Below are 13 aluminium-doped crystals with their substitution energy, change in volume per atom and distance to the site's neighbours, all computed at the PET-OMat-S level using UPET.

| crystal | crystal structure | defect | substitution energy (eV) | change in volume (%) | mean distance to neighbours (Å) |
|---|---|---|---|---|---|
| Zn2Cd2SiGeS8 | C2/m | Al-doped, cell of 56 atoms | −2.0 | −0.213 | 2.4669 |
| Cd3HgSe2S2 | Pm | Al-doped, cell of 32 atoms | −1.6 | −1.211 | 2.3541 |
| NiCu2SnSe4 | I-4 | Al-doped, cell of 32 atoms | −1.0 | −1.805 | 2.4413 |
| Zn2BeCd3S6 | P3m1 | Al-doped, cell of 36 atoms | −0.5 | −1.483 | 2.2860 |
| ScNi2 | cubic Laves | Al-doped, cell of 24 atoms | −0.5 | 1.552 | 2.4346 |
| Ga5InP6 | P3m1 | Al-doped, cell of 36 atoms | −0.4 | −0.015 | 2.3899 |
| GaIn3As4 | R3m | Al-doped, cell of 32 atoms | −0.3 | −0.169 | 2.5553 |
| Si3GeC2 | Cm | Al-doped, cell of 24 atoms | −0.3 | 0.590 | 2.0092 |
| ZnCu2GeSe4 | I-4 | Al-doped, cell of 32 atoms | −0.1 | 0.669 | 2.4485 |
| CaSi2 | R-3m | Al-doped, cell of 24 atoms | 0.3 | 1.159 | 2.4170 |
| Mg2SiSnO6 | R3 | Al-doped, cell of 40 atoms | 0.7 | 1.653 | 1.9485 |
| MgZnTe2 | R3m | Al-doped, cell of 32 atoms | 0.7 | 0.830 | 2.7101 |
| SiC | zinc blende | Al-doped, cell of 32 atoms | 1.4 | 1.312 | 1.9995 |

Of all entries, Al-doped SiC has the highest substitution energy, at 1.4 eV, and Al-doped Zn2Cd2SiGeS8 the lowest, at −2.0 eV. As the substitution energy rises, the change in volume per atom mostly rises too, though not in every case. Despite a substitution energy of −0.1 eV, higher than the −0.5 eV of Al-doped ScNi2, Al-doped ZnCu2GeSe4 has a change in volume per atom of 0.669 %, which is smaller than the 1.552 % of Al-doped ScNi2. Mean substitution energy: −1.4 eV for the 3 crystals that contain cadmium, 0.0 eV for the others.

The defects are neutral, and their energies are for atoms exchanged with the pure elements.